Calculated values of minimum direct gaps for crystals that contain selenium

The minimum direct gaps shown in the table for 12 crystals that contain selenium are not measured but computed, using mBJ as implemented in VASP. It should be kept in mind that the geometries come from a prior relaxation with r2SCAN. The column for mean atomic mass stands apart from the rest, because it is determined by the formula rather than obtained from the calculations.

```
crystal     structure  mean atomic mass (u)  minimum direct gap (eV)
Ge6TeSe5         C2/m                  79.9                    0.266
Zn2PHSe5          P-1                  62.0                    2.436
GaIn3Se4        I-42m                  91.3                    0.375
CuBSe2          I-42d                  58.1                    1.983
ZnBeSe2        Pmn2_1                  58.1                    3.423
In4Cu4Se7S       Imm2                  81.1                    0.383
Mg3SeS2            R3                  36.0                    4.612
PbSe        NiAs type                 143.1                    0.411
Zn6TeSe3S2         P2                  68.4                    1.640
Zn3SeS2            R3                  56.5                    3.333
Cd4SeS3            Pm                  78.1                    2.283
MgSe        NiAs type                  51.6                    3.580
```

A general trend links the two properties, in that a higher mean atomic mass usually comes with a smaller minimum direct gap. A counterexample is provided by PbSe, whose mean atomic mass of 143.1 u is higher than the 79.9 u of Ge6TeSe5, while its minimum direct gap (0.411 eV) is nevertheless larger than the 0.266 eV of Ge6TeSe5. The minimum direct gap ranges from 0.266 eV for Ge6TeSe5 up to 4.612 eV for Mg3SeS2, so these two crystals mark the smallest and the largest minimum direct gap in the table.